The table below lists refractive index, bulk modulus, transverse speed of sound and effective electron mass for 14 crystals that contain caesium. All values were calculated with PBEsol in Quantum ESPRESSO 7.5.

| crystal | structure | long-wavelength refractive index | bulk modulus (GPa) | transverse speed of sound (km/s) | electron mass (mₑ) |
|---|---|---|---|---|---|
| CsCaF3 | cubic perovskite | 1.6 | 53.29 | 2.6 | 0.4 |
| CsLi3F4 | Pm-3m | 1.5 | 37.24 | 2.4 | 0.6 |
| CsKF2 | P4/mmm | 1.5 | 28.27 | 1.8 | 0.5 |
| Cs3RbF4 | Pm-3m | 1.5 | 26.22 | 1.6 | 0.4 |
| CsCaH3 | cubic perovskite | 1.9 | 25.26 | 2.6 | 0.4 |
| Cs2NaAlCl6 | Fm-3m | 1.7 | 23.22 | 2.0 | 0.4 |
| Cs2HgSe | Heusler | 2.6 | 16.43 | 1.2 | 0.3 |
| CsCl | rock salt | 1.6 | 14.86 | 1.4 | 0.4 |
| Cs4IBr3 | Im-3m | 1.8 | 14.77 | 1.4 | 0.3 |
| CsK3Br4 | Pm-3m | 1.6 | 14.73 | 1.5 | 0.4 |
| CsH | CsCl type | 2.0 | 14.69 | 1.6 | 0.4 |
| Cs3LiBr4 | Pm-3m | 1.7 | 13.79 | 1.3 | 0.5 |
| Cs4I3Br | Im-3m | 1.8 | 13.34 | 1.3 | 0.3 |
| CsRbSnCl6 | F-43m | 1.7 | 11.72 | 1.4 | 0.5 |

CsCaF3 has the highest bulk modulus in the table, at 53.29 GPa. CsRbSnCl6 has the lowest, at 11.72 GPa. In most cases, a higher transverse speed of sound goes with a higher bulk modulus. CsH and Cs2HgSe go against this. CsH has the higher transverse speed of sound (1.6 km/s against 1.2 km/s), yet its bulk modulus is lower: 14.69 GPa against 16.43 GPa. Grouped by whether they contain fluorine: mean bulk modulus is 36.26 GPa for the 4 that do and 16.28 GPa for those that do not.